So far, 11 crystals that contain cadmium have been calculated with PW91 in Quantum ESPRESSO 7.5, and their band gaps are listed in the table. Before these calculations, all structures were relaxed with PBE. The mean atomic mass is not a calculated result but follows from the formula.

```
crystal      structure  mean atomic mass (u)  band gap (eV)
Cd2AsCl           P3m1                 83.80            0.0
Cd2BiCl            R3m                117.31            0.0
CdHg4Se5         I-4m2                130.96            0.0
Cd5TeSe2S2       I-4m2                 91.17            0.4
CdPb6Te5Se2        R3m                153.68            0.7
Zn4CdSe5         I-4m2                 76.88            0.9
CdPbS2             R3m                 95.93            1.2
CdZnS2            P3m1                 60.48            1.3
K6CdTe4         P6_3mc                 77.95            1.7
Mg4CdSe5         I-4m2                 60.45            1.9
Cs2CdCl4        I4/mmm                 74.29            3.1
```

Where the band gap is larger, the mean atomic mass is usually lower. For CdPb6Te5Se2 and Cd2AsCl, things go the other way: CdPb6Te5Se2 leads in band gap with 0.7 eV against 0.0 eV, but its mean atomic mass is higher, at 153.68 u compared with 83.80 u.